### Formation energy and volume per atom: crystals that contain lead

We calculated the formation energy and volume per atom of 9 crystals that contain lead with PET-OMAD-S, using UPET. The table collects the results.

| crystal | formation energy (eV/atom) | volume per atom (Å³) |
|---|---|---|
| OsPbAsP (P3m1) | 0.2498 | 23.67 |
| SiGe2PbN4 (I-4) | -0.0521 | 13.34 |
| SiGePbN4 (I2_12_12_1) | -0.0571 | 12.43 |
| NaInPtPb (F-43m) | -0.2074 | 20.49 |
| SnPb3Te4 (P4/mmm) | -0.3507 | 32.87 |
| SnPb4Se2S3 (I4/mmm) | -0.5115 | 26.44 |
| SrPb3S4 (Pm-3m) | -0.9788 | 25.96 |
| CsLiPb2Br6 (P4/mmm) | -1.1656 | 39.98 |
| Cs3RbPb4Br12 (Im-3m) | -1.3743 | 40.45 |

The formation energy ranges from -1.3743 eV/atom for Cs3RbPb4Br12 up to 0.2498 eV/atom for OsPbAsP. Crystals with a larger volume per atom mostly have a lower formation energy. Compare OsPbAsP and SiGePbN4. The volume per atom of OsPbAsP is larger, 23.67 Å³ against 12.43 Å³, but its formation energy is higher: 0.2498 eV/atom against -0.0571 eV/atom. A further exception is SnPb3Te4 compared with SrPb3S4. By volume per atom, SnPb3Te4 comes out ahead with 32.87 Å³ against 25.96 Å³. Its formation energy is nonetheless higher, -0.3507 eV/atom against -0.9788 eV/atom.